## Table of shear modulus and Debye temperature for crystals of space group Cmmm

Calculations with LDA in GPAW 26.7.0 were carried out for 9 crystals of space group Cmmm, and the resulting shear modulus and Debye temperature are tabulated below.

<table>
<tr><th>crystal</th><th>shear modulus (GPa)</th><th>elastic Debye temperature (K)</th></tr>
<tr><td>SrCaFe4As4</td><td>59.56</td><td>389.3</td></tr>
<tr><td>Li5Mg3</td><td>12.05</td><td>398.5</td></tr>
<tr><td>SrCaRu4P4</td><td>82.94</td><td>455.5</td></tr>
<tr><td>HfGeO4</td><td>120.87</td><td>580.9</td></tr>
<tr><td>ScZrCo4Si4</td><td>107.87</td><td>587.8</td></tr>
<tr><td>TiTaAl6</td><td>106.74</td><td>592.4</td></tr>
<tr><td>GeSnO4</td><td>113.09</td><td>621.6</td></tr>
<tr><td>ZrGeO4</td><td>114.49</td><td>665.8</td></tr>
<tr><td>TiSiO4</td><td>153.10</td><td>948.7</td></tr>
</table>

A shear modulus of 153.10 GPa is calculated for TiSiO4, the highest value in the table. The lowest, 12.05 GPa, belongs to Li5Mg3. Crystals with a higher Debye temperature tend to have a higher shear modulus as well.

This does not hold for TiTaAl6 and HfGeO4. The Debye temperature of TiTaAl6 is higher, 592.4 K against 580.9 K, while its shear modulus is lower, 106.74 GPa against 120.87 GPa. A mean shear modulus of 125.39 GPa is found for the 4 crystals that contain oxygen, compared with 73.83 GPa for the rest.